The following table holds results for 12 lithium interstitials, namely their maximum shift of a host atom and defect formation energy. These were computed with PET-OMat-S in UPET.

```
crystal     crystal structure                             defect  max. shift of a host atom (Å)  defect formation energy (eV)
ZnSnO3                    R32  Li interstitial, cell of 41 atoms                           0.52                         −1.16
AlIn3P4                 P-43m  Li interstitial, cell of 33 atoms                           0.08                         −0.58
Mg2ZnCdTe4               P3m1  Li interstitial, cell of 33 atoms                           0.09                         −0.35
GeO2                 P4_2/mnm  Li interstitial, cell of 25 atoms                           0.11                         −0.31
Al5InAs6                   Cm  Li interstitial, cell of 25 atoms                           0.10                         −0.11
TaSiC2                    R3m  Li interstitial, cell of 29 atoms                           0.61                         −0.03
Si5Ge                    C2/m  Li interstitial, cell of 37 atoms                           0.07                          0.00
Si3Ge7                    R3m  Li interstitial, cell of 31 atoms                           0.10                          0.01
YHSe                    P-6m2  Li interstitial, cell of 25 atoms                           0.10                          0.20
MgCO3                    R-3c  Li interstitial, cell of 41 atoms                           0.30                          0.49
Ga6PN5                   P3m1  Li interstitial, cell of 37 atoms                           0.09                          0.63
GeC               zinc blende  Li interstitial, cell of 55 atoms                           0.08                          0.71
```

Knowing the maximum shift of a host atom of a crystal in this set says little about its defect formation energy. Of the crystals in the table, the Li interstitial in TaSiC2 has the largest maximum shift of a host atom, at 0.61 Å, and the Li interstitial in Si5Ge has the smallest, at 0.07 Å. The 3 crystals that contain carbon have a mean maximum shift of a host atom of 0.33 Å, against 0.14 Å for the rest. Defect energies in this workflow are for neutral defects, where atoms are exchanged with the pure elements.